Formation energy and mean nearest-neighbour distance across crystals of four elements

The table lists formation energy and mean nearest-neighbour distance for 11 crystals of four elements, calculated with PBEsol in VASP 6.6.1.

| crystal | structure | formation energy (eV/atom) | mean nearest-neighbour distance (Å) |
|---|---|---|---|
| BaSr3Cu4O8 | Cm | -1.7846 | 2.0345 |
| Ni2Pt2WMo3 | Pmm2 | -0.1692 | 2.6674 |
| CrMo2SiN4 | P-3m1 | -0.4389 | 2.0365 |
| GeSb2Te2S2 | Imm2 | -0.0804 | 2.6043 |
| CdAg2GeTe4 | I-42m | -0.1089 | 2.6804 |
| La2FeCoO6 | P-1 | -2.4654 | 2.0085 |
| CsCd4AsN2 | P4/mmm | 0.3025 | 2.5480 |
| Zr3CuPd3Si2 | P-62m | -0.8665 | 2.5559 |
| GaCuSiO4 | C2/m | -1.7550 | 1.7709 |
| V2SiS2N2 | P-6m2 | -0.9968 | 2.0617 |
| YSc2AlO6 | P-6m2 | -3.3144 | 2.0152 |

The formation energy is highest for CsCd4AsN2, at 0.3025 eV/atom, and lowest for YSc2AlO6, at -3.3144 eV/atom. Where the formation energy is higher, the mean nearest-neighbour distance is mostly larger as well. CsCd4AsN2 departs from this. Its formation energy is higher than that of Ni2Pt2WMo3 (0.3025 eV/atom against -0.1692 eV/atom), yet its mean nearest-neighbour distance is smaller (2.5480 Å against 2.6674 Å). The mean formation energy is -2.3298 eV/atom for the 4 crystals that contain oxygen and -0.3369 eV/atom for the remainder.